### Crystals that contain zinc, formation energies

Calculated formation energies for 8 crystals that contain zinc (PBE, GPAW 26.7.0). Unlike the other columns, the mean atomic mass follows from the formula alone.

| crystal | structure | formation energy (eV/atom) | mean atomic mass (u) |
|---|---|---|---|
| ZnS | NiAs type | −0.488 | 48.7 |
| ZnBeSe2 | R3m | −0.711 | 58.1 |
| CdZnS2 | R-3m | −0.499 | 60.5 |
| MgZn3Pb2S6 | P4/mmm | −0.526 | 68.9 |
| BaZn2Ga2 | P4/nmm | −0.331 | 81.5 |
| SrHfZn2 | P4/mmm | −0.081 | 99.2 |
| Zn3GaAu3Sb | R3m | −0.062 | 122.3 |
| ZnPb2Te2Se | I4mm | −0.317 | 135.7 |

There is a general tendency here for a higher formation energy to go with a higher mean atomic mass. The trend fails for ZnS and MgZn3Pb2S6. Although the formation energy of ZnS is higher (−0.488 eV/atom, against −0.526 eV/atom), its mean atomic mass is lower, at 48.7 u against 68.9 u. Of all entries, Zn3GaAu3Sb shows the highest formation energy (−0.062 eV/atom) and ZnBeSe2 the lowest (−0.711 eV/atom). Mean formation energy: −0.504 eV/atom for the 3 crystals that contain sulfur, −0.300 eV/atom for the rest.